# Point defects in crystals that contain ruthenium and their density of states near the Fermi level and change in volume per atom

The following table contains calculated values: the density of states near the Fermi level and change in volume per atom of 13 point defects in crystals that contain ruthenium, obtained with PBEsol in Quantum ESPRESSO.

| crystal | crystal structure | defect | DOS within 0.4 eV of the Fermi level (states/eV per atom) | change in volume (%) |
|---|---|---|---|---|
| PtRhRu2 | Pmm2 | 25% Au | 1.39 | 3.209 |
| CoRu | P3m1 | 25% Fe | 1.11 | -0.341 |
| Ru | fcc | V-doped, cell of 27 atoms | 1.08 | -0.078 |
| ScRu2 | P6_3/mmc | 25% Hf | 1.02 | -0.035 |
| Ta2NbRu9 | Cmmm | 11.1% Pt | 0.96 | 0.562 |
| IrRu | R-3m | Pt-doped, cell of 32 atoms | 0.93 | 0.331 |
| ZnRu2Si | P4/mmm | 12.5% Fe | 0.72 | -0.604 |
| AlRu | CsCl type | Fe-doped, cell of 32 atoms | 0.72 | -0.276 |
| YRu3B2 | P6/mmm | 25% C | 0.60 | -1.239 |
| RuRe2B2 | P4/mbm | 12.5% W | 0.58 | 0.412 |
| YRu2Si2 | I4/mmm | Al-doped, cell of 25 atoms | 0.54 | 0.982 |
| Ni2RuSi6 | P-3m1 | 25% Fe | 0.37 | -0.703 |
| Ru5Si4Ge | R-3m | 25% Al | 0.21 | 0.720 |

No clear connection between the density of states near the Fermi level and the change in volume per atom can be seen among these crystals. The change in volume per atom ranges from -1.239 % for YRu3B2 with 25% C to 3.209 % for PtRhRu2 with 25% Au.